Surface energy and mean nearest-neighbour distance in films that contain arsenic, calculated values

Below are 17 films that contain arsenic. The columns give their surface energy and mean nearest-neighbour distance. These values come from PBE calculations in CP2K 2026.2.

| crystal | crystal structure | film | surface energy (J/m²) | mean nearest-neighbour distance (Å) |
|---|---|---|---|---|
| CaCd2As2(11-20) | P-3m1 | 6.7 Å | 0.6 | 2.7786 |
| In3SbAsP(010) | Imm2 | 6.6 Å | 0.5 | 2.6757 |
| InAs(110) | zinc blende | 8.7 Å | 0.4 | 2.6665 |
| BaCr2As2(101) | I4/mmm | 3.9 Å | 0.7 | 2.6261 |
| GaInSbAs(100) | Pmm2 | 10.9 Å | 0.3 | 2.6245 |
| GaAlAs2(110) | P4/mmm | 13.4 Å | 0.4 | 2.6165 |
| Cd2AsCl(11-20) | P3m1 | 9.0 Å | 0.1 | 2.5969 |
| NbAs(100) | I4_1md | 5.2 Å | 2.2 | 2.5892 |
| TaAs(110) | I4_1md | 7.3 Å | 1.9 | 2.5588 |
| Ga2SbAs(11-20) | R3m | 6.4 Å | 0.5 | 2.5398 |
| LaNi2As2(100) | P4/nmm | 8.5 Å | 1.0 | 2.5008 |
| Ta2AsP(010) | Imm2 | 3.4 Å | 1.8 | 2.4619 |
| Al2AsP(11-20) | R3m | 9.9 Å | 0.8 | 2.3865 |
| Ga2AsP(11-20) | R3m | 3.9 Å | 0.5 | 2.3541 |
| NiAs2(100) | Pnnm | 7.0 Å | 1.2 | 2.3170 |
| Ga2AsN(11-20) | R3m | 7.1 Å | 0.2 | 2.0731 |
| RbAsF6(11-20) | R-3 | 3.9 Å | 0.1 | 1.9373 |

CaCd2As2(11-20) has the largest mean nearest-neighbour distance in the table, at 2.7786 Å. RbAsF6(11-20) has the smallest, at 1.9373 Å. The surface energy and the mean nearest-neighbour distance seem unrelated in this set.